This table holds the mean nearest-neighbour distance, Poisson's ratio and Young's modulus of 15 crystals that contain iron. All values were computed in UPET at the PET-OMat-S level. Not all of these crystals are necessarily possible to make. The calculations do not settle that, and some exist only on paper.

| crystal | mean nearest-neighbour distance (Å) | Poisson's ratio | Young's modulus (GPa) |
|---|---|---|---|
| Fe2PdPt5 (I4/mmm) | 2.76 | 0.321 | 210 |
| TaFe (CsCl type) | 2.65 | 0.369 | 163 |
| FeMo2 (P-3m1) | 2.62 | 0.361 | 173 |
| Fe3CoNi5Pt3 (Pmm2) | 2.59 | 0.239 | 229 |
| FeCoNiPt (Pmmm) | 2.57 | 0.271 | 245 |
| Fe2Ni2Ir5Si (P4/mmm) | 2.56 | 0.280 | 279 |
| Zr2FeRuSe2 (R3m) | 2.54 | 0.241 | 179 |
| FeNi2Ir3 (P3m1) | 2.53 | 0.307 | 313 |
| Fe3Co2Pd (P4/mmm) | 2.49 | 0.325 | 182 |
| FeMoAs2 (Pmn2_1) | 2.45 | 0.285 | 175 |
| TlFeAg2S4 (I-4) | 2.37 | 0.371 | 39 |
| Mn6FeNi (Pm-3) | 2.28 | 0.196 | 223 |
| MnFeB (P4/nbm) | 2.13 | 0.208 | 301 |
| CrFeO3 (R32) | 2.00 | 0.291 | 242 |
| LaFeAs2O6 (R3m) | 1.90 | 0.388 | 46 |

No crystal here has a Young's modulus above that of FeNi2Ir3, which is 313 GPa, and none has one below that of TlFeAg2S4, which is 39 GPa. As a tendency, the crystals with the higher Young's moduli are those with the lower Poisson's ratios, with some exceptions. One case against the tendency: FeNi2Ir3 has a Young's modulus of 313 GPa and Mn6FeNi one of 223 GPa, but the Poisson's ratio of FeNi2Ir3 (0.307) is higher than that of Mn6FeNi (0.196). The 5 crystals that contain nickel have a mean Young's modulus of 258 GPa, the others one of 171 GPa. For Zr2FeRuSe2 the Young's modulus is 179 GPa and the Poisson's ratio 0.241. For Fe3Co2Pd the Young's modulus is about the same, 182 GPa, but the Poisson's ratio is 0.325.